**Elastic constant C44, elastic constant C12 and longitudinal speed of sound for crystals that contain gallium, as calculated**

Here we collect 9 crystals that contain gallium together with their elastic constant C44, elastic constant C12 and longitudinal speed of sound. Every value was calculated with PET-MAD-S 1.6, using UPET.

| crystal | structure | C44 (GPa) | C12 (GPa) | longitudinal speed of sound (km/s) |
|---|---|---|---|---|
| Ga2InSb2P | I-4m2 | 35.8 | 23 | 4.1 |
| GaIn2Sb3 | P3m1 | 21.0 | 28 | 3.7 |
| GaIn2SbAs2 | P3m1 | 22.7 | 34 | 3.9 |
| GaP | Pa-3 | 61.6 | 39 | 5.9 |
| Ga2AsP | R3m | 39.1 | 40 | 5.2 |
| GaIn2AsP2 | P3m1 | 28.8 | 42 | 4.7 |
| GaBP2 | P3m1 | 69.6 | 57 | 7.6 |
| GaInS3 | R3c | 6.0 | 80 | 4.5 |
| GaInN2 | P3m1 | 62.9 | 112 | 6.3 |

Of all the crystals in the table, GaBP2 has the highest longitudinal speed of sound, 7.6 km/s, and GaIn2Sb3 the lowest, 3.7 km/s. On the whole, the longitudinal speed of sound is higher where the elastic constant C44 is higher, although this is a tendency and not a strict rule. GaIn2SbAs2 and GaInS3 go against the tendency. Although the elastic constant C44 of GaIn2SbAs2 is higher (22.7 GPa versus 6.0 GPa), its longitudinal speed of sound is lower than that of GaInS3 (3.9 km/s versus 4.5 km/s). The 3 crystals that contain antimony have a mean longitudinal speed of sound of 3.9 km/s, the others one of 5.7 km/s.

Whether all of these crystals can be made is not something these calculations reveal. Some exist only on paper.